Using UPET at the PET-MAD-S 1.6 level, we calculated the volume per atom, lattice parameter b and bulk modulus of 6 crystals of space group C2 that contain fluorine. The results are tabulated below. The mean atomic mass column is taken from the formula rather than from the calculations.

<table>
<tr><th>crystal</th><th>volume per atom (Å³)</th><th>mean atomic mass (u)</th><th>b (Å)</th><th>bulk modulus (GPa)</th></tr>
<tr><td>Ga4As3F3</td><td>18.74</td><td>56</td><td>5.944</td><td>46.62</td></tr>
<tr><td>GeSn3F8</td><td>17.51</td><td>48</td><td>7.153</td><td>14.96</td></tr>
<tr><td>Ga4P3F3</td><td>16.96</td><td>43</td><td>5.744</td><td>55.75</td></tr>
<tr><td>Ge3SnF8</td><td>16.69</td><td>41</td><td>7.046</td><td>14.24</td></tr>
<tr><td>Re2N3F3</td><td>12.67</td><td>59</td><td>5.143</td><td>88.39</td></tr>
<tr><td>Ga4N3F3</td><td>10.74</td><td>38</td><td>4.791</td><td>149.08</td></tr>
</table>

Sorting the table by bulk modulus shows the lattice parameter b generally decreasing, with some exceptions. For GeSn3F8 and Ge3SnF8 the pattern is reversed: GeSn3F8 has the higher bulk modulus (14.96 GPa vs 14.24 GPa) but the larger lattice parameter b (7.153 Å vs 7.046 Å).